Using CP2K 2026.2, the density of states near the Fermi level, mean nearest-neighbour distance and density of the 13 crystals that contain tantalum collected in this table were computed with rev-vdW-DF2.

| crystal | structure | DOS within 0.2 eV of the Fermi level (states/eV per atom) | mean nearest-neighbour distance (Å) | density (g/cm³) |
|---|---|---|---|---|
| TaSi3C4 | Pm | 0.2 | 1.816 | 4.3 |
| TaSiC2 | P3m1 | 0.2 | 1.970 | 7.9 |
| TiTaC2 | R3m | 0.4 | 2.054 | 7.8 |
| TiTaC2 | Pmmn | 0.3 | 2.179 | 9.9 |
| Ta4WN5 | P-6m2 | 0.2 | 2.211 | 15.3 |
| TaC | rock salt | 0.3 | 2.224 | 14.6 |
| TaPF | P3m1 | 0.7 | 2.328 | 7.7 |
| TaMoSeS3 | P3m1 | 0.4 | 2.471 | 6.4 |
| Ta4Si3Ge | Pmmm | 0.4 | 2.592 | 11.4 |
| Hf2TaVSi4 | Pmmm | 0.5 | 2.593 | 9.1 |
| HfTaSe4 | P2/m | 0.4 | 2.625 | 8.0 |
| TaInSe4 | P-6m2 | 0.8 | 2.701 | 7.0 |
| TaSn | P6_3/mmc | 1.2 | 2.764 | 8.9 |

- With 2.764 Å, TaSn shows the largest mean nearest-neighbour distance in the table, while the smallest mean nearest-neighbour distance, 1.816 Å, belongs to TaSi3C4.
- Moving to entries with a higher density of states near the Fermi level, one usually finds that the mean nearest-neighbour distance is larger as well.
- An exception is TaPF: its density of states near the Fermi level (0.7 states/eV per atom) is higher than that of HfTaSe4 (0.4 states/eV per atom), yet its mean nearest-neighbour distance, 2.328 Å, is smaller than that of HfTaSe4 (2.625 Å).
- The tendency is also broken by TiTaC2 (R3m) and TaC, since TiTaC2 (R3m), despite its higher density of states near the Fermi level (0.4 states/eV per atom, compared with 0.3 states/eV per atom for TaC), has a mean nearest-neighbour distance of 2.054 Å, which is smaller than the 2.224 Å of TaC.